**Table of formation energy, band gap and effective electron mass across crystals that contain oxygen**

Using r2SCAN in VASP, we computed the formation energy, band gap and effective electron mass of 12 crystals that contain oxygen. The table summarizes what came out.

| crystal | structure | formation energy (eV/atom) | band gap (eV) | electron mass (mₑ) |
|---|---|---|---|---|
| CaZrO3 | Cm | -3.5272 | 3.55 | 1.21 |
| Ba2SrTi3O9 | Amm2 | -3.4652 | 2.45 | 0.73 |
| ScInO3 | R3c | -2.8384 | 3.47 | 0.40 |
| NaCaBO3 | C2/c | -2.7597 | 3.94 | 0.53 |
| ZrSiGeO6 | P2 | -2.7346 | 5.16 | 0.69 |
| LiYSO | P3m1 | -2.5599 | 2.55 | 0.81 |
| Li2NbSbO6 | P4/m | -2.2548 | 2.20 | 0.37 |
| RbCa4AsO3 | P-6m2 | -2.1191 | 1.71 | 0.41 |
| Na2GeO3 | Cmc2_1 | -1.9865 | 3.75 | 0.43 |
| ZnO | wurtzite | -1.6615 | 1.22 | 0.19 |
| WTeO6 | P4cc | -1.6117 | 0.97 | 0.33 |
| Ag2PbO2 | I4_1/amd | -0.4899 | 1.22 | 0.32 |

The highest formation energy in the table belongs to Ag2PbO2, and the lowest formation energy belongs to CaZrO3. Sorting by effective electron mass and by formation energy gives broadly opposite orders, since crystals with a larger effective electron mass tend to have a lower formation energy. When LiYSO and ScInO3 are compared, the tendency is reversed: LiYSO has the larger effective electron mass, 0.81 mₑ against 0.40 mₑ, yet its formation energy is higher, -2.5599 eV/atom against -2.8384 eV/atom. Na2GeO3 and Li2NbSbO6 form a further exception. Na2GeO3 has 0.43 mₑ for its effective electron mass and Li2NbSbO6 has 0.37 mₑ, so the effective electron mass of Na2GeO3 is larger. Even so, Na2GeO3 has a formation energy of -1.9865 eV/atom, which is higher than the -2.2548 eV/atom of Li2NbSbO6.